## Young's modulus, elastic constant C44, mean nearest-neighbour distance and transverse speed of sound of crystals with the Heusler structure

We used VASP with PBEsol to calculate the Young's modulus, elastic constant C44, mean nearest-neighbour distance and transverse speed of sound of 13 crystals with the Heusler structure, and the table summarizes what came out.

```
crystal	Young's modulus (GPa)	C44 (GPa)	mean nearest-neighbour distance (Å)	transverse speed of sound (km/s)
TaV2W	166.02	47.48	2.674	2.14
Lu2MgAl	97.61	69.67	3.077	2.30
HfVFe2	161.12	46.22	2.573	2.34
HfAlCu2	146.86	75.61	2.656	2.40
Sc2ZnPd	109.53	51.72	2.846	2.60
ZrInNi2	161.04	77.75	2.698	2.61
LiGa2Ni	137.41	94.10	2.523	2.79
GaFeCo2	254.27	147.97	2.440	3.29
TiRu2Sn	299.07	116.55	2.694	3.39
LiAl2Rh	166.06	104.30	2.590	3.56
TaAlFe2	369.75	147.46	2.531	3.74
MnCo2Si	310.83	160.07	2.407	3.94
Li2TiAl	117.32	77.03	2.659	4.41
```

There is a general tendency for the elastic constant C44 to be higher where the transverse speed of sound is higher. Li2TiAl and GaFeCo2 go against this tendency: with a transverse speed of sound of 4.41 km/s, Li2TiAl exceeds GaFeCo2 (3.29 km/s) in this respect, yet its elastic constant C44, 77.03 GPa, is lower than that of GaFeCo2, 147.97 GPa. At one end of the range sits MnCo2Si, whose elastic constant C44 is 160.07 GPa, and at the other end sits HfVFe2, with 46.22 GPa.